## Formation energy, lattice parameter a, degree of spin polarisation near the Fermi level and net spin moment per atom of crystals of space group P-6m2 that contain tin

What follows are the calculated formation energy, lattice parameter a, degree of spin polarisation near the Fermi level and net spin moment per atom of 6 crystals of space group P-6m2 that contain tin. The method was PBE, and the program was the unnamed code.

| crystal | formation energy (eV/atom) | a (Å) | degree of spin polarisation (%) | net moment per atom (μB) |
|---|---|---|---|---|
| Mn6SnBi | 0.2555 | 5.54 | 5.2 | 1.30 |
| Mn3Fe3Sn2 | 0.0907 | 5.48 | 5.8 | 1.50 |
| Fe3Mo3Sn2 | 0.1663 | 5.69 | 10.9 | 0.89 |
| V3Fe3Sn2 | 0.0142 | 5.56 | 13.1 | 0.68 |
| Co4GeSn | 0.1015 | 4.16 | 52.9 | 0.39 |
| Cr3Fe3Sn2 | 0.1948 | 5.50 | 23.4 | 0.90 |

As a rule, the net spin moment per atom is smaller where the degree of spin polarisation near the Fermi level is higher. Mn3Fe3Sn2 and Mn6SnBi break the pattern. The degree of spin polarisation near the Fermi level of Mn3Fe3Sn2, 5.8 %, is higher than the 5.2 % of Mn6SnBi. Even so, its net spin moment per atom is larger: 1.50 μB against 1.30 μB.